Degree of spin polarisation near the Fermi level, density of states near the Fermi level and maximum atomic spin moment computed for crystals that contain germanium

The table below lists the degree of spin polarisation near the Fermi level, density of states near the Fermi level and maximum atomic spin moment of 6 crystals that contain germanium, calculated with r2SCAN+rVV10 in VASP 6.6.1. Only the mean atomic mass is taken directly from the formula rather than from the calculations.

\begin{tabular}{lrrrrr}
\hline
crystal & structure & degree of spin polarisation (\%) & mean atomic mass (u) & DOS within 0.2 eV of the Fermi level (states/eV per atom) & max. spin moment of an atom (μB) \\
\hline
MnGeTe3 & R-3 & 100 & 102.07 & 0.4 & 4.09 \\
MnCo2Ge & Heusler & 79 & 61.36 & 0.3 & 3.24 \\
LaCrGe3 & P6\_3/mmc & 40 & 81.76 & 0.4 & 2.45 \\
CrCo2Ge & Heusler & 95 & 60.62 & 0.5 & 2.29 \\
VGe3 & Pm-3n & 8 & 67.21 & 0.5 & 1.85 \\
TiCo2Ge & Heusler & 100 & 59.59 & 0.2 & 1.17 \\
\hline
\end{tabular}

The data suggest that the mean atomic mass is generally higher in crystals whose maximum atomic spin moment is larger. Not all crystals follow this pattern. The maximum atomic spin moment is larger for MnCo2Ge (3.24 μB) than for LaCrGe3 (2.45 μB), whereas the mean atomic mass of MnCo2Ge (61.36 u) is lower than that of LaCrGe3 (81.76 u).